The table below lists the maximum atomic spin moment, distance to the site's neighbours and maximum gap near the Fermi level of 7 point defects in crystals that contain aluminium, as calculated with PBEsol in VASP 6.6.1.

```
crystal     crystal structure                                             defect  max. spin moment of an atom (μB)  mean distance to neighbours (Å)  max. gap near the Fermi level (eV)
Al2TeSe                     –                  As-doped, sheet, cell of 36 atoms                             0.196                            2.455                               1.244
AlF3                ReO3 type                                             25% Zn                             0.140                            1.944                               6.989
ScAlGa2N4               P-42m                                            12.5% C                             0.346                            2.020                               1.456
Al5BN6                     R3                         Fe-doped, cell of 48 atoms                             3.659                            1.965                               1.851
Al3Ga2InN6               P3m1                         Pb-doped, cell of 36 atoms                             0.152                            2.291                               0.482
LuAl3O6                    R3                         Hg-doped, cell of 40 atoms                             0.130                            2.270                               3.478
AlN                  wurtzite  5.56% C, −0.5% biaxial strain in the (0001) plane                             0.278                            1.949                               3.573
```

The distances to the site's neighbours range from 1.944 Å for AlF3 with 25% Zn to 2.455 Å for As-doped Al2TeSe. The maximum gaps near the Fermi level roughly run against the distances to the site's neighbours, with the smaller maximum gaps near the Fermi level found mostly among the crystals of larger distance to the site's neighbours. This does not hold for As-doped Al2TeSe compared with Pb-doped Al3Ga2InN6. With a larger distance to the site's neighbours, 2.455 Å versus 2.291 Å, As-doped Al2TeSe nonetheless has a larger maximum gap near the Fermi level, 1.244 eV versus 0.482 eV. AlF3 with 25% Zn and AlN with 5.56% C have nearly the same distance to the site's neighbours (1.944 Å and 1.949 Å) but clearly different maximum gaps near the Fermi level (6.989 eV and 3.573 eV).